Below are the band gaps of 9 crystals of space group I-4m2. They were calculated, not measured. The method was r2SCAN+D3(BJ), and the program was GPAW 26.7.0. Before these calculations, all structures were relaxed with PBE. The mean atomic mass was taken from the formula. The calculations do not affect it.

| crystal | mean atomic mass (u) | band gap (eV) |
|---|---|---|
| AlGa2SbP2 | 58 | 0.8 |
| AlIn2As2P | 73 | 0.9 |
| Al2GaP2N | 33 | 0.8 |
| AlGa2SbAs2 | 73 | 0.6 |
| Al2GaP3 | 36 | 2.0 |
| Ga3SbAs2 | 80 | 0.2 |
| Ga3BiAs2 | 95 | 0.0 |
| Ga3Sb2P | 81 | 0.3 |
| GaIn2As2P | 80 | 0.3 |

The table shows a tendency. A larger band gap usually comes with a lower mean atomic mass. An exception appears with AlIn2As2P and AlGa2SbP2. With 0.9 eV, AlIn2As2P has the larger band gap, while AlGa2SbP2 has 0.8 eV. The mean atomic mass of AlIn2As2P, 73 u, is higher than the 58 u of AlGa2SbP2. The band gap ranges from 0.0 eV for Ga3BiAs2 to 2.0 eV for Al2GaP3.